## Results for crystals that contain selenium: maximum zone-centre phonon frequency without LO shift, minimum direct gap and volume per atom

This table holds calculated maximum zone-centre phonon frequency without LO shift, minimum direct gap and volume per atom for 9 crystals that contain selenium. The calculations used r2SCAN and were run in the unnamed code.

| crystal | max. phonon at Γ, no LO shift (cm⁻¹) | minimum direct gap (eV) | volume per atom (Å³) |
|---|---|---|---|
| Al2Au2SeS3 (C2) | 418 | 2.64 | 21.87 |
| CdPbTeSe (P3m1) | 167 | 1.72 | 37.74 |
| WMoSe6 (P4/n) | 386 | 0.76 | 29.86 |
| Ba2H3Se6N (P-62m) | 2345 | 0.70 | 24.66 |
| Ca5SeS4 (C2/m) | 280 | 3.13 | 23.69 |
| Li2Se (antifluorite) | 355 | 4.10 | 17.87 |
| K2Au2GeSe4 (Fddd) | 284 | 1.74 | 28.55 |
| AlGaCdSe4 (I-4) | 366 | 2.39 | 26.05 |
| ScAgSe2 (I-42d) | 281 | 2.25 | 27.65 |

Crystals with a larger volume per atom mostly have a smaller minimum direct gap. Compare K2Au2GeSe4 with Ba2H3Se6N. The volume per atom is 28.55 Å³ for K2Au2GeSe4 and 24.66 Å³ for Ba2H3Se6N. The minimum direct gap is 1.74 eV for K2Au2GeSe4 and 0.70 eV for Ba2H3Se6N, so K2Au2GeSe4 has the larger minimum direct gap despite its larger volume per atom.